The table covers 11 crystals of space group Pm-3m. Its columns give the linear thermal expansion coefficient at 300 K, formation energy and Debye temperature. Every value comes from a calculation with PBEsol in Quantum ESPRESSO 7.5.

| crystal | linear thermal expansion at 300 K (×10⁻⁶/K) | formation energy (eV/atom) | elastic Debye temperature (K) |
|---|---|---|---|
| SrB6 | 5 | -0.447 | 853 |
| YTi3N4 | 10 | -1.708 | 823 |
| TiAl3N4 | 7 | -1.379 | 1083 |
| Sr4Se3S | 15 | -2.100 | 281 |
| CaMg3O4 | 13 | -2.727 | 826 |
| Sc3PbB | 9 | -0.557 | 419 |
| RbK3F4 | 34 | -2.701 | 296 |
| SrPb3Te4 | 22 | -0.701 | 180 |
| Zr3HfN4 | 6 | -1.968 | 623 |
| Na4ICl3 | 50 | -1.687 | 243 |
| SrCa3Te4 | 16 | -1.659 | 239 |

In linear thermal expansion coefficient at 300 K, Na4ICl3 leads the table with 50 ×10⁻⁶/K. SrB6 comes last with 5 ×10⁻⁶/K. In most pairs of crystals, the one with the higher Debye temperature has the smaller linear thermal expansion coefficient at 300 K.

CaMg3O4 and Sc3PbB break the tendency. With 826 K, the Debye temperature of CaMg3O4 is higher than the 419 K of Sc3PbB. Its linear thermal expansion coefficient at 300 K, 13 ×10⁻⁶/K, is larger than the 9 ×10⁻⁶/K of Sc3PbB. The crystals that contain nitrogen number 3. They have a mean linear thermal expansion coefficient at 300 K of 8 ×10⁻⁶/K. For the rest it is 20 ×10⁻⁶/K.